## Point defects in crystals that contain nitrogen: calculated defect formation energy and density of states near the Fermi level

The following values of defect formation energy and density of states near the Fermi level for 13 point defects in crystals that contain nitrogen are calculated, not measured. The calculations used PBEsol as implemented in Quantum ESPRESSO 7.5.

| crystal | crystal structure | defect | defect formation energy (eV) | DOS within 0.4 eV of the Fermi level (states/eV per atom) |
|---|---|---|---|---|
| WMoN2 | P6_3/mmc | Mo-on-W antisite, cell of 32 atoms | -0.596 | 0.40 |
| ZrN | NiAs type | N vacancy, +0.8% biaxial strain in the (0001) plane, cell of 35 atoms | -0.306 | 0.28 |
| TaN | P-62m | N vacancy, cell of 35 atoms | 0.968 | 0.19 |
| Ta6CN2 | P312 | C-on-N antisite (site 1 of 2), cell of 27 atoms | 1.316 | 0.31 |
| Ti6CN5 | P2/m | C-on-N antisite (site 3 of 3), cell of 24 atoms | 2.003 | 0.36 |
| ZrTiN2 | P4/mmm | N vacancy (next to 4 Ti and 2 Zr), cell of 31 atoms | 2.822 | 0.40 |
| Ti5CN4 | R-3m | N vacancy (site 2 of 2), cell of 39 atoms | 2.841 | 0.37 |
| ZrHf4N5 | R3m | Hf vacancy (site 2 of 4), cell of 29 atoms | 3.320 | 0.31 |
| Zr2Hf2N3 | R3m | Hf vacancy (3-fold site), cell of 27 atoms | 3.401 | 0.42 |
| Hf2CN | R-3m | N vacancy, cell of 31 atoms | 3.551 | 0.23 |
| Hf5CN4 | I4/m | Hf vacancy (next to 2 C and 4 N), cell of 29 atoms | 3.749 | 0.22 |
| HfTiN2 | P-6m2 | Hf vacancy, cell of 35 atoms | 3.828 | 0.29 |
| ZrNb2CN2 | I4/mmm | Zr vacancy, cell of 29 atoms | 4.444 | 0.33 |

In this table there is no clear relation between the density of states near the Fermi level and the defect formation energy. Of the crystals listed, the Hf vacancy in Zr2Hf2N3 has the highest density of states near the Fermi level (0.42 states/eV per atom) and the N vacancy in TaN the lowest (0.19 states/eV per atom).

The defects are neutral, and their energies are for atoms exchanged with the pure elements.